In this section we turn to 15 crystals that contain boron, whose refractive index and maximum zone-centre phonon frequency without LO shift were calculated with PBE using VASP and are set out in the table below.

```json
[
  {"crystal": "KBH4", "structure": "F-43m", "long-wavelength refractive index": 1.515, "max. phonon at Γ, no LO shift (cm⁻¹)": 2344},
  {"crystal": "RbBe2BO3F2", "structure": "R32", "long-wavelength refractive index": 1.479, "max. phonon at Γ, no LO shift (cm⁻¹)": 1266},
  {"crystal": "MgSnB2O6", "structure": "R-3", "long-wavelength refractive index": 1.839, "max. phonon at Γ, no LO shift (cm⁻¹)": 1203},
  {"crystal": "SrSnB2O6", "structure": "R-3", "long-wavelength refractive index": 1.791, "max. phonon at Γ, no LO shift (cm⁻¹)": 1193},
  {"crystal": "BPO4", "structure": "I-4", "long-wavelength refractive index": 1.610, "max. phonon at Γ, no LO shift (cm⁻¹)": 1090},
  {"crystal": "ScBN2", "structure": "P3m1", "long-wavelength refractive index": 2.760, "max. phonon at Γ, no LO shift (cm⁻¹)": 1062},
  {"crystal": "AlB5N6", "structure": "P31m", "long-wavelength refractive index": 2.161, "max. phonon at Γ, no LO shift (cm⁻¹)": 1041},
  {"crystal": "BN", "structure": "zinc blende", "long-wavelength refractive index": 2.148, "max. phonon at Γ, no LO shift (cm⁻¹)": 1028},
  {"crystal": "AlGaB2N4", "structure": "Pm", "long-wavelength refractive index": 2.280, "max. phonon at Γ, no LO shift (cm⁻¹)": 1023},
  {"crystal": "B6As", "structure": "R-3m", "long-wavelength refractive index": 2.772, "max. phonon at Γ, no LO shift (cm⁻¹)": 1002},
  {"crystal": "PbBIF4", "structure": "F-43m", "long-wavelength refractive index": 2.166, "max. phonon at Γ, no LO shift (cm⁻¹)": 987},
  {"crystal": "Al5BN6", "structure": "R3", "long-wavelength refractive index": 2.171, "max. phonon at Γ, no LO shift (cm⁻¹)": 786},
  {"crystal": "B2TeS2", "structure": "I4_1md", "long-wavelength refractive index": 2.877, "max. phonon at Γ, no LO shift (cm⁻¹)": 757},
  {"crystal": "BSb", "structure": "zinc blende", "long-wavelength refractive index": 3.384, "max. phonon at Γ, no LO shift (cm⁻¹)": 586},
  {"crystal": "Al2B3Sb5", "structure": "C2", "long-wavelength refractive index": 3.710, "max. phonon at Γ, no LO shift (cm⁻¹)": 535}
]
```

The highest maximum zone-centre phonon frequency without LO shift in the table belongs to KBH4 and the lowest to Al2B3Sb5, the two values being 2344 cm⁻¹ and 535 cm⁻¹. Comparing the maximum zone-centre phonon frequency without LO shift with the refractive index, one finds that a higher maximum zone-centre phonon frequency without LO shift goes with a lower refractive index in most of the table. A departure from this tendency is seen for ScBN2 and PbBIF4. Of the two, ScBN2 has the higher maximum zone-centre phonon frequency without LO shift, 1062 cm⁻¹ compared with 987 cm⁻¹, whereas its refractive index, 2.760, is higher than the 2.166 of PbBIF4. MgSnB2O6 and BPO4 form another such case. The maximum zone-centre phonon frequency without LO shift of MgSnB2O6 (1203 cm⁻¹) is higher than that of BPO4 (1090 cm⁻¹), and still the refractive index of MgSnB2O6 is higher, at 1.839 compared with 1.610.